## Calculated surface energy and mean nearest-neighbour distance of films with (100) faces

Using MACE at the MACE-MPA-0 level, the surface energy and mean nearest-neighbour distance were worked out for 12 films with (100) faces, as the table shows.

| crystal | crystal structure | film | surface energy (J/m²) | mean nearest-neighbour distance (Å) |
|---|---|---|---|---|
| VCo2MoSi2(100) | Pmn2_1 | 3.5 Å | 2.42 | 2.344 |
| FeNi(100) | P4/nmm | 3.7 Å | 2.41 | 2.380 |
| CoGe(100) | C2/m | 17.1 Å | 1.71 | 2.383 |
| Ni3Sb(100) | Pmmn | 4.3 Å | 1.13 | 2.464 |
| CoPdSi2(100) | P2_1 | 13.9 Å | 1.10 | 2.370 |
| LaCoSi(100) | P4/nmm | 8.0 Å | 1.10 | 2.464 |
| InCo2Sb(100) | C2/m | 18.1 Å | 1.07 | 2.529 |
| AlNiPdBi(100) | Pmn2_1 | 12.5 Å | 0.94 | 2.534 |
| CaBe2Ge2(100) | P4/nmm | 6.0 Å | 0.83 | 2.478 |
| VO2(100) | rutile | 11.5 Å | 0.77 | 1.874 |
| Ga5AsP4(100) | Imm2 | 3.9 Å | 0.64 | 2.329 |
| NiPb3P4(100) | I-42m | 8.9 Å | 0.13 | 2.396 |

- At one end of the range was AlNiPdBi(100), with a mean nearest-neighbour distance of 2.534 Å. At the other was VO2(100), with 1.874 Å.
- In this table, the mean nearest-neighbour distance and the surface energy showed no clear relation to each other.
- The mean nearest-neighbour distance hardly separated VCo2MoSi2(100) from CoPdSi2(100) (2.344 Å against 2.370 Å). The surface energy did, at 2.42 J/m² against 1.10 J/m².